The distance to the site's neighbours and maximum gap near the Fermi level of point defects in crystals that contain tellurium from calculation

I calculated the distance to the site's neighbours and maximum gap near the Fermi level of 13 point defects in crystals that contain tellurium with PBE, using Quantum ESPRESSO, and collect the results in the table below.

\begin{tabular}{lrrrr}
\hline
crystal & crystal structure & defect & mean distance to neighbours (Å) & max. gap near the Fermi level (eV) \\
\hline
LaTeF & P4/nmm & Sb-doped, cell of 24 atoms & 3.5055 & 0.3 \\
SrTe & rock salt & I-doped, cell of 32 atoms & 3.4671 & 1.8 \\
Pb3TeSe2 & C2/m & Na-doped, cell of 30 atoms & 3.1497 & 0.7 \\
Bi2Te3 & – & P-doped, sheet, cell of 35 atoms & 3.0339 & 0.9 \\
Sb2Te3 & – & 25\% Si, sheet & 2.8970 & 0.5 \\
WTe2 & – & Sc-doped, sheet, cell of 36 atoms & 2.8671 & 0.6 \\
Zn2Pb4Te5Se & Pm & 10\% P & 2.8230 & 0.2 \\
Al2CdTe4 & I-4 & Li-doped, cell of 35 atoms & 2.7736 & 1.8 \\
ZnTe & zinc blende & Li-doped, cell of 32 atoms & 2.6888 & 1.2 \\
MgZnCd2Te4 & I-4 & Cu-doped, cell of 32 atoms & 2.6529 & 1.0 \\
Cd2TeS & P-4m2 & As-doped, cell of 32 atoms & 2.6384 & 0.3 \\
Mo2TeSeS2 & – & 25\% As, sheet & 2.5829 & 1.1 \\
MoTeS & – & 25\% P, sheet & 2.4040 & 0.3 \\
\hline
\end{tabular}

A similar distance to the site's neighbours does not imply a similar maximum gap near the Fermi level here. The distance to the site's neighbours of Cu-doped MgZnCd2Te4 is 2.6529 Å and that of As-doped Cd2TeS is 2.6384 Å, but their maximum gaps near the Fermi level are 1.0 eV and 0.3 eV. The maximum gaps near the Fermi level and distances to the site's neighbours in the table do not vary together in any evident manner.